## Point defects in crystals that contain tungsten and their calculated distance to the site's neighbours and density of states near the Fermi level

The following data cover 12 point defects in crystals that contain tungsten. For each crystal they give the distance to the site's neighbours and density of states near the Fermi level, calculated with r2SCAN+rVV10 in VASP.

\begin{tabular}{lrrrr}
\hline
crystal & crystal structure & defect & mean distance to neighbours (Å) & DOS within 0.4 eV of the Fermi level (states/eV per atom) \\
\hline
NbWTe2S2 & P-6m2 & 25\% P & 2.44 & 0.666 \\
NbWSe3S & P3m1 & 16.7\% As & 2.53 & 0.564 \\
W2C & P-31m & S-doped, cell of 27 atoms & 2.30 & 0.554 \\
VCrWN3 & P3m1 & 16.7\% C & 2.10 & 0.508 \\
TaWMo2P4 & Pmm2 & 25\% As, −0.8\% biaxial strain in the (001) plane & 2.54 & 0.348 \\
W4Te5Se3 & Pm & 20\% Sb & 2.79 & 0.336 \\
TaWMo2Se8 & P-6m2 & Hf-doped, cell of 36 atoms & 2.63 & 0.329 \\
WB2 & P6\_3/mmc & 12.5\% O & 1.95 & 0.318 \\
WSnSe4 & P-6m2 & Ta-doped, cell of 24 atoms & 2.62 & 0.248 \\
NbW2SnS8 & P-6m2 & P-doped, cell of 36 atoms & 2.45 & 0.217 \\
TaW2MoS8 & Pmm2 & Bi-doped, cell of 24 atoms & 2.65 & 0.152 \\
K2ZrWO6 & P4/mmm & Sb-doped, cell of 40 atoms & 1.99 & 0.030 \\
\hline
\end{tabular}

The table shows no clear relation between the distance to the site's neighbours and the density of states near the Fermi level.